We calculate the Fermi velocity, volume per atom and density of states near the Fermi level of 12 crystals of two elements with LDA, running SIESTA, and collect the results in this table. The mean atomic mass column needs only the formula of each crystal, not a calculation.

| crystal | mean atomic mass (u) | mean Fermi velocity (×10⁵ m/s) | volume per atom (Å³) | DOS within 0.2 eV of the Fermi level (states/eV per atom) |
|---|---|---|---|---|
| GaTe (NiAs type) | 98.66 | 9.65 | 24.707 | 0.3 |
| InBi (NiAs type) | 161.90 | 8.50 | 29.505 | 0.6 |
| Cu2Pt (I4/mmm) | 107.39 | 8.18 | 12.195 | 0.4 |
| NbMo3 (Cmmm) | 95.19 | 7.31 | 15.626 | 0.5 |
| TaW (Fd-3m) | 182.39 | 7.30 | 16.133 | 0.7 |
| AlMo (Cmmm) | 61.47 | 6.40 | 14.674 | 0.5 |
| HfRh (CsCl type) | 140.70 | 5.83 | 16.384 | 0.9 |
| Zr2Zn (I4/mmm) | 82.61 | 2.86 | 18.628 | 1.0 |
| Ti2Co (antifluorite) | 51.56 | 2.85 | 15.036 | 0.9 |
| NbAs (NiAs type) | 83.91 | 2.65 | 17.241 | 0.5 |
| Ti3In (Cu3Au type) | 64.61 | 2.27 | 16.866 | 1.0 |
| Mn3Ge (Cu3Au type) | 59.36 | 1.92 | 11.313 | 1.1 |

The density of states near the Fermi level ranges from 0.3 states/eV per atom for GaTe to 1.1 states/eV per atom for Mn3Ge. In most cases, a crystal whose density of states near the Fermi level is higher has a lower Fermi velocity. TaW and NbAs run against this tendency: TaW has the higher density of states near the Fermi level (0.7 states/eV per atom against 0.5 states/eV per atom), yet its Fermi velocity is higher (7.30 ×10⁵ m/s against 2.65 ×10⁵ m/s).